Values of lattice parameter a, effective electron mass and band gap were calculated for 12 crystals of space group P31m using LDA in CP2K and are tabulated here. The mean atomic mass is not a calculated result but follows directly from the formula. Calculations of this kind do not show whether all of these crystals can be made. Some of them exist only on paper.

```
crystal      mean atomic mass (u)  a (Å)  electron mass (mₑ)  band gap (eV)
ScAl5N6                     21.99  5.469                0.96          3.840
Al2GaB3N6                   20.01  4.902                0.69          3.996
Al4Te2SeS                   59.27  6.632                0.52          0.736
Sc5AlN6                     27.98  6.226                0.40          0.508
Si5GeC6                     23.76  5.317                0.34          2.276
Al5GaN6                     24.06  5.357                0.32          4.081
Ge2SnPb3P6                  89.28  6.601                0.30          0.375
Si5GeSn3C9                  37.63  5.587                0.29          0.906
Mg6TeSe5                    55.69  7.370                0.17          2.214
MgZn2Cd3Te6                104.82  7.706                0.09          1.057
ScAl2Ga3As6                 63.14  6.985                0.08          0.836
AlGa5As6                    68.76  6.864                0.05          0.595
```

At 4.081 eV, the band gap of Al5GaN6 is the largest in the set. The band gap of Ge2SnPb3P6, 0.375 eV, is the smallest. In general, a higher mean atomic mass goes with a smaller band gap in this table. Compare MgZn2Cd3Te6 and Sc5AlN6: the mean atomic mass is 104.82 u for MgZn2Cd3Te6 and 27.98 u for Sc5AlN6, so MgZn2Cd3Te6 has the higher mean atomic mass. Its band gap is nevertheless larger, at 1.057 eV against 0.508 eV. For Si5GeC6 and Al5GaN6, the mean atomic mass hardly differs (23.76 u against 24.06 u), whereas the band gap differs markedly (2.276 eV against 4.081 eV). Of the crystals listed, 4 contain nitrogen. Their mean band gap is 3.106 eV, while the others average 1.124 eV.